**Calculated lattice parameter a and density of states near the Fermi level of crystals of space group P4/nmm**

The table summarizes PW91 results from SIESTA for the lattice parameter a and density of states near the Fermi level of 6 crystals of space group P4/nmm. Note on the columns: the mean atomic mass is derived from the formula, not from the calculations.

\begin{tabular}{lrrr}
\hline
crystal & mean atomic mass (u) & a (Å) & DOS within 0.2 eV of the Fermi level (states/eV per atom) \\
\hline
PdSiGe & 69.05 & 3.43 & 0.444 \\
TiAg & 77.87 & 2.92 & 0.469 \\
TiCu & 55.71 & 3.10 & 0.617 \\
PdMoGe & 91.67 & 3.80 & 0.664 \\
CaMnBi2 & 128.24 & 4.57 & 0.695 \\
PdIrGe & 123.76 & 3.91 & 0.741 \\
\hline
\end{tabular}

At one end of the range sits PdIrGe, with a density of states near the Fermi level of 0.741 states/eV per atom. At the other end is PdSiGe, with 0.444 states/eV per atom. Looking down the table, the crystals with a higher mean atomic mass mostly show a higher density of states near the Fermi level as well. Still, there are departures from the trend, such as PdSiGe and TiCu. Here PdSiGe has the higher mean atomic mass, at 69.05 u against 55.71 u, while its density of states near the Fermi level is lower, at 0.444 states/eV per atom against 0.617 states/eV per atom.